**Formation energy, elastic constant C11 and volume per atom calculated for crystals that contain zinc**

We report here the formation energy, elastic constant C11 and volume per atom of 12 crystals that contain zinc, as calculated at the SevenNet-l3i5 level in SevenNet 0.13.0.

| crystal | formation energy (eV/atom) | C11 (GPa) | volume per atom (Å³) |
|---|---|---|---|
| Zn2Si2C3 (R3m) | 0.38 | 253 | 11.266 |
| MgZn13 (Fm-3c) | 0.00 | 93 | 16.378 |
| Zn3Co (P4_2/mnm) | -0.07 | 148 | 15.541 |
| ZnAu (CsCl type) | -0.22 | 116 | 16.274 |
| ZnTe (zinc blende) | -0.49 | 60 | 29.587 |
| ScZn2AuPd4 (R-3m) | -0.61 | 166 | 15.858 |
| Zn5Cd2SeS6 (R3m) | -0.73 | 95 | 22.270 |
| Mg5ZnSe6 (R3) | -1.15 | 71 | 26.497 |
| ZnO (zinc blende) | -1.43 | 161 | 12.387 |
| HfZnIn2O6 (P-6m2) | -1.93 | 206 | 13.190 |
| CaZnO2 (R3m) | -2.03 | 129 | 15.131 |
| MgHf2ZnO6 (R3) | -2.89 | 268 | 11.836 |

The elastic constant C11 broadly decreases as the volume per atom increases across the table. ScZn2AuPd4 and CaZnO2 depart from this pattern: with 15.858 Å³ against 15.131 Å³, ScZn2AuPd4 has the larger volume per atom, yet its elastic constant C11 of 166 GPa is higher than the 129 GPa found for CaZnO2.